**Calculated shear modulus and mean nearest-neighbour distance of crystals of three elements**

Here we collect calculated shear modulus and mean nearest-neighbour distance for 11 crystals of three elements. The calculations used r2SCAN and were run in GPAW 26.7.0.

| crystal | shear modulus (GPa) | mean nearest-neighbour distance (Å) |
|---|---|---|
| CsHgCl3 (cubic perovskite) | 13.22 | 2.8874 |
| Li2CuPb (F-43m) | 29.22 | 2.7719 |
| InAlSb2 (P3m1) | 26.85 | 2.7126 |
| HgZnTe2 (P6_3mc) | 18.22 | 2.6927 |
| Pt2SeS (P4/mmm) | 38.31 | 2.5721 |
| ZnCd2Se3 (P3m1) | 18.29 | 2.5483 |
| AlIn2P3 (I-4m2) | 39.20 | 2.4678 |
| AlIn3P4 (P-43m) | 38.04 | 2.4513 |
| ZnGeAs2 (P-4m2) | 41.58 | 2.4314 |
| Si3Ge2C (Cmc2_1) | 87.11 | 2.0783 |
| B2AsP (P-4m2) | 153.77 | 2.0022 |

Looking at the shear modulus column, the largest value is 153.77 GPa for B2AsP and the smallest is 13.22 GPa for CsHgCl3. The mean nearest-neighbour distance and the shear modulus tend to move in opposite directions here: a larger mean nearest-neighbour distance usually comes with a lower shear modulus. Compare Li2CuPb with HgZnTe2. Although Li2CuPb has the larger mean nearest-neighbour distance (2.7719 Å versus 2.6927 Å), its shear modulus of 29.22 GPa is higher than the 18.22 GPa of HgZnTe2. The mean shear modulus is 77.00 GPa for the 3 crystals that contain phosphorus and 34.10 GPa for all others.